The table gives calculated surface energy and work function for 10 films with (11-20) faces. The calculations were done in GPAW 26.7.0 at the PBE level.

| crystal | crystal structure | film | surface energy (J/m²) | work function (eV) |
|---|---|---|---|---|
| MoC(11-20) | WC type | 4.4 Å | 3.362 | 4.202 |
| PtTeSe(11-20) | P-3m1 | 5.9 Å | 0.649 | 5.161 |
| ZrTiGe2(11-20) | P-6m2 | 4.0 Å | 1.673 | 4.087 |
| TiNiSi4(11-20) | R-3m | 5.5 Å | 1.456 | 4.655 |
| MgPb3(11-20) | P-6m2 | 3.5 Å | 0.410 | 3.905 |
| GaInBi2(11-20) | R-3m | 8.5 Å | 0.321 | 4.182 |
| ZrHf(11-20) | WC type | 9.7 Å | 1.746 | 3.137 |
| Sn2SeS(11-20) | R-3m | 6.3 Å | 0.453 | 4.167 |
| SiGe2Pb(11-20) | R3m | 12.7 Å | 0.565 | 4.510 |
| PdPtSbI(11-20) | P3m1 | 8.5 Å | 0.331 | 4.600 |

Comparing the surface energy with the work function does not show a clear pattern for these crystals. Looking at the work function, the two ends are PtTeSe(11-20) (5.161 eV) and ZrHf(11-20) (3.137 eV).